Crystals that contain palladium, volume per atom, density and formation energy

Below are volume per atom, density and formation energy of 9 crystals that contain palladium, calculated with PBEsol using VASP 6.6.1. The mean atomic mass column is taken from the formula, not calculated.

```
crystal      structure  volume per atom (Å³)  mean atomic mass (u)  density (g/cm³)  formation energy (eV/atom)
MnCo2Pd2           R3m                12.810                    77            10.00                      0.1094
Ni6Pd2Si7Ge         Pm                12.697                    52             6.82                     -0.5518
Pd3W3Si2Ge         P-6                14.425                   111            12.79                     -0.1454
AgAuPd2Sb2        P3m1                18.160                   127            11.60                     -0.1390
Pd8Si7Ge            Cm                14.701                    70             7.91                     -0.6074
Nb3Pd             Cmmm                16.640                    96             9.61                     -0.1803
NiPd3Si4            R3                13.338                    61             7.63                     -0.4364
CoPdRuSi6         I4mm                14.284                    48             5.62                     -0.4185
Y2InPdSn4       P4/mmm                22.896                   109             7.92                     -0.6046
```

Where the mean atomic mass is higher, the volume per atom is mostly larger as well. MnCo2Pd2 breaks the pattern relative to CoPdRuSi6, with a higher mean atomic mass (77 u vs 48 u) but a smaller volume per atom (12.810 Å³ vs 14.284 Å³).

Averaged over the 5 crystals that contain silicon, the volume per atom is 13.889 Å³, against 17.627 Å³ for the rest. The largest volume per atom belongs to Y2InPdSn4 (22.896 Å³) and the smallest to Ni6Pd2Si7Ge (12.697 Å³).